# Computed longitudinal speed of sound, minimum optical phonon frequency and formation energy across crystals of space group Pm that contain silicon

For 15 crystals of space group Pm that contain silicon, the table gives longitudinal speed of sound, minimum optical phonon frequency and formation energy. The values come from MACE-MPA-0 calculations that I run in MACE 0.3.16.

| crystal | longitudinal speed of sound (km/s) | min. optical phonon at Γ (cm⁻¹) | formation energy (eV/atom) |
|---|---|---|---|
| HfSi2GeO8 | 8.3 | 131 | -2.66 |
| TiSi2GeO8 | 9.7 | 152 | -2.60 |
| Si2GeSnO8 | 8.7 | 152 | -2.20 |
| SiGePb2O8 | 5.8 | 76 | -1.50 |
| ZrHfSi2 | 6.1 | 70 | -0.89 |
| PdPt3Si4 | 4.9 | 34 | -0.66 |
| Ti3PtSi4 | 5.5 | 70 | -0.61 |
| Co2NiPtSi4 | 6.1 | 100 | -0.57 |
| HfTa3Si4 | 5.3 | 80 | -0.53 |
| TiCo2PtSi4 | 5.5 | 95 | -0.52 |
| Pd4SiGe3 | 4.5 | 81 | -0.48 |
| HfCoNi2Si4 | 5.4 | 65 | -0.47 |
| CoNi3Si2Ge2 | 5.9 | 123 | -0.41 |
| Ti3PdSi2Ge2 | 5.1 | 70 | -0.41 |
| Ni3IrSiGe3 | 4.9 | 92 | -0.37 |

On the whole, the formation energy falls as the longitudinal speed of sound rises: where the longitudinal speed of sound is higher, the formation energy tends to be lower. Compare CoNi3Si2Ge2 with PdPt3Si4. The longitudinal speed of sound is 5.9 km/s for CoNi3Si2Ge2 and 4.9 km/s for PdPt3Si4. The formation energy is -0.41 eV/atom and -0.66 eV/atom. So CoNi3Si2Ge2 has the higher longitudinal speed of sound and yet the higher formation energy. The mean longitudinal speed of sound is 8.1 km/s among the crystals that contain oxygen (there are 4) and 5.4 km/s among the others.